### Density of states near the Fermi level and formation energy of crystals that contain gold

For 9 crystals that contain gold, the density of states near the Fermi level and formation energy were calculated with r2SCAN, using GPAW 26.7.0. The values are given in the table below. Unlike the other columns, the mean atomic mass was not calculated but derived from the formula.

```
crystal	structure	mean atomic mass (u)	DOS within 0.2 eV of the Fermi level (states/eV per atom)	formation energy (eV/atom)
Be4CdAu3	R3	92.4	0.195	-0.0209
LiAuSn	P6_3/mmc	107.5	0.264	-0.4333
CoNiAu2Sn4	P2/m	123.3	0.450	-0.1240
InAgAuPd	F-43m	131.5	0.311	-0.2584
InAuPdSb	F-43m	135.0	0.690	0.0958
AgAuI2	I4/mcm	139.7	0.493	0.0458
InCu2Au2Bi	I4mm	140.8	0.319	-0.0510
AuSn	CsCl type	157.8	0.410	0.0808
AuPdBi8	C222	197.5	0.553	0.0269
```

A higher density of states near the Fermi level tends to go with a higher formation energy in this table. CoNiAu2Sn4 and Be4CdAu3 run against this tendency. Although CoNiAu2Sn4 has the higher density of states near the Fermi level (0.450 states/eV per atom, compared with 0.195 states/eV per atom for Be4CdAu3), its formation energy of -0.1240 eV/atom is lower than the -0.0209 eV/atom of Be4CdAu3.